# Computed density of states near the Fermi level and maximum shift of a host atom for carbon interstitials

The table lists the density of states near the Fermi level and maximum shift of a host atom of 12 carbon interstitials. All values were calculated with r2SCAN in VASP 6.6.1.

```
crystal	crystal structure	defect	DOS within 0.4 eV of the Fermi level (states/eV per atom)	max. shift of a host atom (Å)
Zr3HfCN3	R3m	C interstitial, cell of 33 atoms	0.275	0.35
Hf5C4N	R-3m	C interstitial, cell of 31 atoms	0.189	0.61
TaIr3	Cu3Au type	C interstitial, cell of 33 atoms	0.372	0.07
ZrHf3N4	Pmmm	C interstitial, cell of 33 atoms	0.269	1.38
TaNbIn2N4	P-6m2	C interstitial, cell of 33 atoms	0.076	0.70
TiVC2	R-3m	C interstitial, cell of 29 atoms	0.342	0.48
ScBC	P6_3/mmc	C interstitial, cell of 25 atoms	0.191	0.68
NiGe2	fluorite	C interstitial, cell of 25 atoms	0.381	0.58
Al2Cu	P-3m1	C interstitial, cell of 28 atoms	0.279	0.11
HfTiCN	P4/mmm	C interstitial, cell of 33 atoms	0.280	0.33
TiH2	fluorite	C interstitial, cell of 49 atoms	0.439	0.14
Hf4Al3	P6/mmm	C interstitial, cell of 29 atoms	0.476	0.33
```

By maximum shift of a host atom, the C interstitial in ZrHf3N4 comes out on top with 1.38 Å and the C interstitial in TaIr3 at the bottom with 0.07 Å. On the whole, the maximum shift of a host atom drops as the density of states near the Fermi level rises, though not in every case. The C interstitial in NiGe2 and the C interstitial in Al2Cu run the other way. The density of states near the Fermi level of the C interstitial in NiGe2, at 0.381 states/eV per atom, is higher than the 0.279 states/eV per atom of the C interstitial in Al2Cu, yet the maximum shift of a host atom of the C interstitial in NiGe2 is larger, at 0.58 Å against 0.11 Å. Crystals that contain nitrogen (5 of them) average 0.67 Å in maximum shift of a host atom, against 0.34 Å for the remainder.